Each row gives the calculated change in volume per atom and distance to the site's neighbours for one of 15 point defects in crystals that contain lanthanum. The calculations used MACE-MPA-0, run in MACE 0.3.16.

```
crystal      crystal structure                      defect  change in volume (%)  mean distance to neighbours (Å)
LaIr3B2                 P6/mmm                    16.7% Ba                  0.28                             3.24
LaYAl2O6                   R32  Ti-doped, cell of 40 atoms                 -0.52                             2.01
La3AlC                   Pm-3m  Sb-doped, cell of 40 atoms                  0.35                             3.69
LaHf2AgO6               Pmn2_1   N-doped, cell of 40 atoms                 -0.08                             2.08
La2BiO2                 I4/mmm  Nd-doped, cell of 25 atoms                  0.71                             2.35
LaNbSi2O8                I-4m2  In-doped, cell of 48 atoms                  2.76                             2.05
LaSi                      Pnma                    6.25% In                  1.92                             2.71
La2PbS4                  I-42d  Al-doped, cell of 28 atoms                  5.61                             2.97
LaNbO4                  I4_1/a  Sr-doped, cell of 24 atoms                  1.69                             2.61
KLaTa2O6                 Fm-3m                     8.33% F                  2.57                             2.17
LaSi2                 I4_1/amd  Ge-doped, cell of 30 atoms                  0.68                             2.48
La2AuPt3Si4                 C2  Al-doped, cell of 30 atoms                  0.27                             2.53
La5Pb3                P6_3/mcm  Sr-doped, cell of 32 atoms                  0.61                             3.48
NaLaO2                I4_1/amd  Ca-doped, cell of 32 atoms                 -0.80                             2.36
LaPd2Ge2                I4/mmm  Sr-doped, cell of 25 atoms                  0.54                             3.38
```

The distance to the site's neighbours and the change in volume per atom show no evident connection here.